For each of 9 crystals that contain zirconium, the following table gives the density, density of states near the Fermi level and mean nearest-neighbour distance as calculated with PBEsol in Quantum ESPRESSO 7.5.

| crystal | structure | density (g/cm³) | DOS within 0.2 eV of the Fermi level (states/eV per atom) | mean nearest-neighbour distance (Å) |
|---|---|---|---|---|
| Zr4C3N | R-3m | 6.88 | 0.2 | 2.2997 |
| ScZrPd4 | F-43m | 9.23 | 0.8 | 2.7632 |
| ZrHfNi2Si4 | Pm | 7.45 | 0.3 | 2.4398 |
| ZrAl | WC type | 5.05 | 1.1 | 3.0063 |
| ZrHf3N4 | R-3m | 12.35 | 0.3 | 2.2440 |
| ZrTi3NbN5 | I4mm | 6.52 | 0.4 | 2.1049 |
| ZrCoNiSi2 | I-4m2 | 6.65 | 0.8 | 2.3630 |
| ZrHfAlNi | F-43m | 8.75 | 1.7 | 2.7977 |
| Zr2NbCN2 | P3m1 | 7.54 | 0.3 | 2.2441 |

Within this set, the density does not follow the density of states near the Fermi level in any obvious way.

These calculations do not establish that all of the crystals can be made, and some of them exist only on paper.